The following table gives calculated volume per atom, density of states near the Fermi level and density for 14 crystals that contain silicon. The calculations used r2SCAN and were carried out in the unnamed plane-wave code. Note for newcomers: the mean atomic mass column comes from the chemical formula, not from the calculations.

| crystal | structure | mean atomic mass (u) | volume per atom (Å³) | DOS within 0.2 eV of the Fermi level (states/eV per atom) | density (g/cm³) |
|---|---|---|---|---|---|
| SiSn2Pb5 | R3m | 163 | 37.276 | 0.201 | 7.2 |
| DyPt2Si2 | P4/nmm | 122 | 17.289 | 1.509 | 11.7 |
| ZrTa3Si2 | Fmm2 | 115 | 16.715 | 0.554 | 11.4 |
| YOs2Si2 | I4/mmm | 105 | 16.682 | 0.537 | 10.5 |
| HfSi | Pnma | 103 | 16.921 | 0.197 | 10.1 |
| CoPtSi | half-Heusler | 94 | 13.597 | 0.436 | 11.5 |
| LaSi | Cmcm | 83 | 25.890 | 0.822 | 5.4 |
| Pd2Si | I4/mmm | 80 | 15.316 | 0.406 | 8.7 |
| HfTi2NbSi4 | Pmmm | 60 | 15.555 | 0.539 | 6.4 |
| SiSnS | P4/nmm | 60 | 21.056 | 0.245 | 4.7 |
| Si2Sn | antifluorite | 58 | 23.012 | 0.547 | 4.2 |
| CoNiSiGe | Pmn2_1 | 55 | 12.354 | 0.315 | 7.3 |
| TiNbSi3Ge | C2 | 50 | 14.709 | 0.247 | 5.6 |
| V2Si3Ge | Amm2 | 43 | 13.026 | 0.397 | 5.5 |

Of the crystals listed, DyPt2Si2 has the highest density of states near the Fermi level (1.509 states/eV per atom) and HfSi has the lowest density of states near the Fermi level (0.197 states/eV per atom). The mean atomic mass and the density of states near the Fermi level of these crystals do not follow each other in any clear way.